For 15 crystals of three elements I ran PBEsol calculations in the unnamed plane-wave code. The table shows the resulting longitudinal speed of sound and volume per atom.

```
crystal               longitudinal speed of sound (km/s)  volume per atom (Å³)
HgCdSe2 (P3m1)                                       3.2                  28.5
LaIrGe (I4_1md)                                      3.8                  22.1
Zr6TeSe5 (P-62m)                                     5.5                  19.9
Na2SnO2 (P2_12_12_1)                                 4.0                  16.4
Zr2TiN (P6_3/mmc)                                    6.1                  16.3
Ti3TaGe2 (I4mm)                                      5.4                  15.8
Al10WMo (P321)                                       7.3                  15.1
Li4AsH (I4_1/a)                                      4.7                  14.8
ZnTe2O5 (Pbcn)                                       4.4                  14.5
Y2AlN3 (Immm)                                        7.6                  12.5
NbAl5Co4 (P4/mmm)                                    7.3                  12.2
RuSbO3 (R3c)                                         5.6                  11.3
Ga2GeO5 (C2/c)                                       6.7                  11.1
Zr3Ta5N8 (Amm2)                                      6.8                  10.9
TaSiN2 (P3m1)                                        6.9                  10.9
```

The longitudinal speed of sound ranges from 3.2 km/s for HgCdSe2 up to 7.6 km/s for Y2AlN3. The volume per atom and the longitudinal speed of sound run against each other fairly well: a larger volume per atom mostly means a lower longitudinal speed of sound, with some exceptions. I'd point to Al10WMo and RuSbO3 as one exception. The volume per atom is 15.1 Å³ for Al10WMo and 11.3 Å³ for RuSbO3, while the longitudinal speed of sound is 7.3 km/s for Al10WMo and 5.6 km/s for RuSbO3, so the longitudinal speed of sound of Al10WMo is higher despite its larger volume per atom. I also see this with Zr2TiN compared to ZnTe2O5. The volume per atom of Zr2TiN is larger, 16.3 Å³ against 14.5 Å³, while its longitudinal speed of sound is higher, 6.1 km/s against 4.4 km/s. Taking only the 3 crystals that contain aluminium, the average longitudinal speed of sound is 7.4 km/s. The remaining crystals average 5.3 km/s.